For 10 crystals that contain tungsten I computed the formation energy and phonon-limited resistivity at 300 K with PBEsol in the unnamed plane-wave code. The table gives the results.

| crystal | formation energy (eV/atom) | resistivity from phonons at 300 K (μΩ cm) |
|---|---|---|
| TaW (Cmmm) | -0.06 | 6.5 |
| NbW (Cmmm) | -0.05 | 4.4 |
| NbW2Si6 (Fmmm) | -0.49 | 17.0 |
| WMo2 (I4/mmm) | -0.01 | 5.7 |
| W2MoC3 (P-6m2) | -0.24 | 10.0 |
| TaWMo (I4mm) | -0.15 | 3.6 |
| V3W5 (Im-3m) | -0.09 | 4.3 |
| V3WSi2 (Fmm2) | -0.42 | 64.5 |
| Ta2RuW (P4/mmm) | -0.27 | 12.8 |
| Pt3W (I4/mmm) | -0.28 | 17.0 |

Crystals with a higher phonon-limited resistivity at 300 K mostly have a lower formation energy. This does not hold for WMo2 and TaWMo. With 5.7 μΩ cm against 3.6 μΩ cm, WMo2 has the higher phonon-limited resistivity at 300 K, yet its formation energy is higher: -0.01 eV/atom against -0.15 eV/atom.